Using CP2K with LDA, band gaps were computed for 12 crystals of space group C2/m that contain gallium, and these values make up the table below. These values were computed on structures relaxed beforehand with PBEsol. Mean atomic masses need no calculation of this kind, since they follow from the formula. Measured band gaps are usually larger than those calculated with LDA.

```
crystal     mean atomic mass (u)  band gap (eV)
Al2Ga2SiO8                  26.9           3.24
AlGaO3                      28.9           3.22
AlGaInN3                    42.3           1.18
Sc4GaInN6                   37.4           0.93
Sc3Al2GaN6                  28.5           0.65
Ga5InN6                     45.6           0.55
Ga2AsP                      61.3           0.33
Ti6Al5Ga                    41.0           0.00
Ga4Ni3                      65.0           0.00
Zr6Al5Ga                    62.7           0.00
ZnGa4Ni                     67.2           0.00
AlGa                        48.4           0.00
```

If the rows are compared pairwise, the one with the larger band gap usually has the lower mean atomic mass. Ga2AsP runs against this trend. Its band gap is larger than that of Ti6Al5Ga (0.33 eV against 0.00 eV), yet its mean atomic mass is higher (61.3 u against 41.0 u).